Density and mean nearest-neighbour distance of crystals that contain nitrogen

The table lists the density and mean nearest-neighbour distance of 21 crystals that contain nitrogen. The values were calculated with RPBE in VASP. The mean atomic mass is not a calculated result. It follows from the chemical formula.

| crystal | structure | density (g/cm³) | mean nearest-neighbour distance (Å) | mean atomic mass (u) |
|---|---|---|---|---|
| AlN | rock salt | 4.0 | 2.0458 | 20 |
| TaNbN2 | P-6 | 10.6 | 2.0978 | 75 |
| ScAlN2 | Pmmn | 4.0 | 2.0996 | 25 |
| TiWN | P3m1 | 10.9 | 2.1074 | 82 |
| HfV5CN5 | P3m1 | 7.4 | 2.1135 | 43 |
| VMoN2 | P-6m2 | 7.6 | 2.1198 | 44 |
| Ga2PN | P-4m2 | 4.7 | 2.1466 | 46 |
| AlGaPN | P-6m2 | 3.7 | 2.1596 | 35 |
| TaVN2 | Pmm2 | 10.7 | 2.1616 | 65 |
| ZrHfAlN3 | P3m1 | 8.5 | 2.1698 | 56 |
| Nb2W2CN | P4mm | 12.3 | 2.1830 | 97 |
| Ti2NbW3N6 | P3m1 | 11.0 | 2.1848 | 69 |
| HfW3Mo2N6 | P-3m1 | 13.2 | 2.2073 | 84 |
| Zr2Nb2CN | P4mm | 7.1 | 2.2298 | 66 |
| Ta3NbN4 | C2 | 12.9 | 2.2335 | 86 |
| TaN | I4_1md | 14.6 | 2.2367 | 97 |
| CdGeBiN | P3m1 | 6.7 | 2.2389 | 102 |
| TaBiN2Cl2 | Cmmm | 6.9 | 2.2650 | 81 |
| Sc5InN6 | P2/m | 4.9 | 2.2667 | 35 |
| ScN | rock salt | 4.2 | 2.2761 | 29 |
| HfN | rock salt | 13.5 | 2.2801 | 96 |

Crystals with a higher mean atomic mass mostly have a higher density as well. CdGeBiN goes against this tendency when set beside Ti2NbW3N6. Its mean atomic mass is higher (102 u against 69 u). Its density is lower (6.7 g/cm³ against 11.0 g/cm³). The lower density of CdGeBiN compared with Ti2NbW3N6 comes from the space its atoms occupy. The volume per atom is 25.382 Å³ for CdGeBiN and 10.335 Å³ for Ti2NbW3N6. This outweighs the heavier atoms of CdGeBiN.